# Degree of spin polarisation near the Fermi level, net spin moment per atom and density of states near the Fermi level of crystals of two elements

The table below holds 8 crystals of two elements. Its columns give the degree of spin polarisation near the Fermi level, net spin moment per atom and density of states near the Fermi level. The values come from calculations with PW91 in FLEUR MaX-R8.1. The atomic positions and cells had already been relaxed with PBE.

| crystal | structure | degree of spin polarisation (%) | net moment per atom (μB) | DOS within 0.2 eV of the Fermi level (states/eV per atom) |
|---|---|---|---|---|
| Ni3Pd | P-6m2 | 81.51 | 0.589 | 2.11 |
| InNi3 | Cu3Au type | 44.53 | 0.150 | 1.06 |
| Fe3Ni5 | Pmm2 | 64.19 | 1.371 | 0.99 |
| Fe2Co | Fmmm | 35.07 | 2.272 | 0.68 |
| FeCo | Cmmm | 62.92 | 2.167 | 0.85 |
| TmN | rock salt | 95.25 | 0.947 | 5.09 |
| FeN | rock salt | 49.97 | 1.071 | 1.31 |
| FeNi3 | Cu3Au type | 58.95 | 1.195 | 0.76 |

The largest net spin moment per atom in the table is that of Fe2Co. The smallest is that of InNi3. Look at the net spin moment per atom and the density of states near the Fermi level side by side. Where the net spin moment per atom is larger, the density of states near the Fermi level is mostly lower. Compare TmN with InNi3. The net spin moment per atom of TmN is larger, 0.947 μB against 0.150 μB. But the density of states near the Fermi level of TmN is higher, 5.09 states/eV per atom against 1.06 states/eV per atom. Among the crystals that contain iron, 5 in all, the mean net spin moment per atom is 1.615 μB. Among the remaining ones it is 0.562 μB.